# Calculated band gap and effective electron mass for crystals that contain potassium

Here is a table of 11 crystals that contain potassium with their band gap and effective electron mass, all calculated with PBE in VASP.

| crystal | structure | band gap (eV) | electron mass (mₑ) |
|---|---|---|---|
| KAu2Br3 | Cmcm | 2.50 | 0.88 |
| RbKIn2B2P4H2O18 | P1 | 4.05 | 0.63 |
| KAs2HO6 | P2_1/c | 2.70 | 0.56 |
| K3PBr6 | Fm-3m | 2.54 | 0.51 |
| RbKMg2F6 | Fm-3m | 6.92 | 0.50 |
| CsKCl2 | Cmcm | 4.46 | 0.45 |
| KSbSe2 | P2/c | 1.13 | 0.38 |
| KLaSn2O6 | I-42m | 1.39 | 0.31 |
| K2Na3Ag3Se4 | Cm | 0.95 | 0.25 |
| KCdCl3 | cubic perovskite | 1.79 | 0.25 |
| KMg2Zn2AsO3 | Amm2 | 0.47 | 0.07 |

Crystals with a larger band gap tend to have a larger effective electron mass as well, though this is a tendency rather than a strict rule. The trend does not hold everywhere. RbKMg2F6 has a larger band gap than KAu2Br3 (6.92 eV vs. 2.50 eV), and still its effective electron mass (0.50 mₑ) is smaller than that of KAu2Br3 (0.88 mₑ).

A similar case is CsKCl2 against KAs2HO6. The band gap of CsKCl2 is larger (4.46 eV versus 2.70 eV), but its effective electron mass of 0.45 mₑ is smaller than the 0.56 mₑ of KAs2HO6. At the top end of the effective electron mass column sits KAu2Br3 with 0.88 mₑ. At the bottom end sits KMg2Zn2AsO3 with 0.07 mₑ. Compare KAu2Br3 with K3PBr6: the band gap is 2.50 eV versus 2.54 eV, nearly equal, but the effective electron mass is 0.88 mₑ versus 0.51 mₑ.

One thing to be aware of is that PBE band gaps are usually smaller than measured band gaps.